Runs with PET-OMAD-S in UPET 0.3.1 give the maximum zone-centre phonon frequency without LO shift, minimum optical phonon frequency and formation energy of 11 crystals that contain phosphorus shown below.

| crystal | structure | max. phonon at Γ, no LO shift (cm⁻¹) | min. optical phonon at Γ (cm⁻¹) | formation energy (eV/atom) |
|---|---|---|---|---|
| B2PN | R-3m | 748.6 | -704.5 | 0.815 |
| Cd3AsP | Pmm2 | 236.1 | 25.1 | 0.037 |
| Zn2PbAsP | P4mm | 227.0 | 33.5 | -0.004 |
| Ga2SbP | R3m | 338.0 | 56.5 | -0.192 |
| SrCd2AsP | P4mm | 292.9 | 60.4 | -0.467 |
| Ga4InP5 | Imm2 | 370.6 | 60.4 | -0.352 |
| Y2AlP3 | P-6m2 | 343.5 | 68.2 | -1.034 |
| B5SbP6 | Cm | 836.9 | 71.8 | -0.113 |
| CaAuP | half-Heusler | 231.5 | 97.4 | -0.617 |
| Mg2CdAsP | P3m1 | 298.0 | 107.1 | -0.438 |
| YPtP | half-Heusler | 224.5 | 122.2 | -1.078 |

At the top in minimum optical phonon frequency stands YPtP with 122.2 cm⁻¹, at the bottom B2PN with -704.5 cm⁻¹. A higher formation energy mostly comes with a lower minimum optical phonon frequency. Compare Mg2CdAsP with Y2AlP3: the formation energy of Mg2CdAsP is higher at -0.438 eV/atom (against -1.034 eV/atom), but its minimum optical phonon frequency of 107.1 cm⁻¹ is higher than the 68.2 cm⁻¹ of Y2AlP3. Negative entries in the table mark imaginary frequencies. They show that this form of the structure is not stable. These calculations do not show whether all of these crystals can be made. Some exist only on paper.